**Results for films that contain oxygen: ionisation energy, electron affinity and band gap**

The table lists ionisation energy, electron affinity and band gap for 16 films that contain oxygen, all calculated with PBEsol in CP2K 2026.2. Before these calculations, the structures had been relaxed with r2SCAN.

| crystal | crystal structure | film | ionisation energy (eV) | electron affinity (eV) | band gap (eV) |
|---|---|---|---|---|---|
| Ag2O(111) | Pn-3m | 5.4 Å | 5.462 | 4.80 | 0.7 |
| TaCrO4(110) | I4_1md | 9.3 Å | 6.128 | 5.26 | 0.9 |
| Hf2N2O(100) | C2/m | 4.4 Å | 4.921 | 3.26 | 1.7 |
| NbVO5(010) | Cm | 9.2 Å | 6.870 | 5.20 | 1.7 |
| SiO2(001) | C2/c | 13.7 Å | 6.800 | 4.81 | 2.0 |
| HfGeO4(010) | Cmmm | 6.6 Å | 7.446 | 5.34 | 2.1 |
| LiSbO3(11-20) | R-3 | 10.4 Å | 7.450 | 5.30 | 2.2 |
| TaNbO5(010) | P2_1/m | 5.7 Å | 6.214 | 4.01 | 2.2 |
| KLaTiO4(100) | P4/nmm | 5.7 Å | 4.234 | 1.88 | 2.4 |
| BaTeO3(001) | P2_1/m | 20.3 Å | 5.039 | 2.43 | 2.6 |
| LiHC2O2(010) | P-1 | 4.7 Å | 6.195 | 3.37 | 2.8 |
| Li5AlO4(010) | Pmmn | 6.4 Å | 4.864 | 1.70 | 3.2 |
| SrZrO3(001) | Pnma | 5.8 Å | 5.336 | 1.96 | 3.4 |
| BiPO4(001) | Cmcm | 10.8 Å | 7.173 | 3.23 | 3.9 |
| ZrHfO4(010) | Pc | 5.2 Å | 7.286 | 3.29 | 4.0 |
| Li2SiO3(110) | Cmc2_1 | 9.3 Å | 5.712 | 1.42 | 4.3 |

On the whole, a higher ionisation energy went with a larger electron affinity in this table. Against this tendency, ZrHfO4(010) had a higher ionisation energy than TaCrO4(110) (7.286 eV and 6.128 eV) but a smaller electron affinity (3.29 eV and 5.26 eV).

Another exception was found for BiPO4(001) and Ag2O(111). The ionisation energy of BiPO4(001) was higher (7.173 eV against 5.462 eV for Ag2O(111)), but its electron affinity of 3.23 eV was smaller than the 4.80 eV of Ag2O(111). Of the crystals listed, HfGeO4(010) had the largest electron affinity, 5.34 eV, and Li2SiO3(110) the smallest electron affinity, 1.42 eV.